## Table of distance to the site's neighbours and change in volume per atom for point defects in crystals that contain chromium

I calculated the distance to the site's neighbours and change in volume per atom of 10 point defects in crystals that contain chromium with PBE in Quantum ESPRESSO 7.5, and the table below lists the results.

| crystal | crystal structure | defect | mean distance to neighbours (Å) | change in volume (%) |
|---|---|---|---|---|
| CrMoB4 | R-3m | 12.5% P | 1.927 | 9.65 |
| Cr3Ge | Pm-3n | 16.7% V | 2.682 | 1.67 |
| NbCrN | P4/nmm | 25% Cu, −1.2% biaxial strain in the (001) plane | 2.220 | 1.14 |
| LaCrO3 | R-3c | Fe-doped, cell of 30 atoms | 2.029 | 0.59 |
| LaCrSb3 | Pbcm | 25% V | 2.828 | 0.16 |
| LiCrRu2 | Heusler | Ir-doped, cell of 32 atoms | 2.535 | 0.15 |
| CrCuGe2O6 | R3 | Co-doped, cell of 40 atoms | 2.117 | 0.13 |
| HfCrCN | Cm | O-doped, cell of 32 atoms | 2.300 | 0.05 |
| TaCrMoC3 | P3m1 | 25% V, +1% biaxial strain in the (0001) plane | 2.173 | −0.46 |
| CrAuO2 | R-3m | 25% Zn | 2.118 | −1.55 |

Sorting by the change in volume per atom does not bring the distance to the site's neighbours into any recognisable order. Averaged over the 3 crystals that contain oxygen, the distance to the site's neighbours is 2.088 Å. For the rest it is 2.381 Å. Of all rows, LaCrSb3 with 25% V shows the largest distance to the site's neighbours, at 2.828 Å. The smallest distance to the site's neighbours belongs to CrMoB4 with 12.5% P, at 1.927 Å.